How films that contain cadmium compare in mean nearest-neighbour distance and electron affinity

Here are 17 films that contain cadmium with their mean nearest-neighbour distance and electron affinity. Every value comes from a PBEsol calculation run in GPAW.

| crystal | crystal structure | film | mean nearest-neighbour distance (Å) | electron affinity (eV) |
|---|---|---|---|---|
| Zn3CdO4(11-20) | P3m1 | 8.2 Å | 1.9469 | 4.97 |
| CaCdF4(11-20) | R-3m | 7.6 Å | 2.2605 | 3.00 |
| Zn2CdS3(110) | Cmc2_1 | 17.5 Å | 2.3299 | 4.03 |
| ZnCd4Se3S2(100) | Imm2 | 4.2 Å | 2.4109 | 3.77 |
| CdSnAsP(11-20) | R3m | 8.5 Å | 2.5436 | 4.55 |
| Cd2TeS(11-20) | P3m1 | 8.7 Å | 2.5476 | 4.04 |
| CdHgTeS(11-20) | P3m1 | 6.5 Å | 2.5621 | 4.00 |
| Na4ZnCdS4(001) | I222 | 5.4 Å | 2.5743 | 2.61 |
| ZnCd2Te2Se(010) | Imm2 | 4.4 Å | 2.5869 | 3.71 |
| HgCdSe2(11-20) | P3m1 | 8.7 Å | 2.5903 | 4.52 |
| BaCdAsF(100) | P4/nmm | 10.9 Å | 2.6238 | 2.77 |
| CaCdAsBr(11-20) | P-6m2 | 9.6 Å | 2.6865 | 3.04 |
| Cd3Te2Se(110) | – | 14 Å, Se at the surface | 2.6991 | 4.37 |
| CdPbTeSe(11-20) | R3m | 8.5 Å | 2.7279 | 3.97 |
| Rb2CdCl4(100) | I4/mmm | 13.0 Å | 2.7530 | 3.10 |
| CdHg2Te3(010) | – | 14 Å, Te at the surface | 2.7784 | 4.43 |
| CaCd2Sb2(10-11) | P-3m1 | 7.1 Å | 2.8426 | 3.76 |

Whatever the electron affinity, the mean nearest-neighbour distance seems to go its own way in this table. CaCd2Sb2(10-11) has the largest mean nearest-neighbour distance in the table, at 2.8426 Å, and Zn3CdO4(11-20) the smallest, at 1.9469 Å.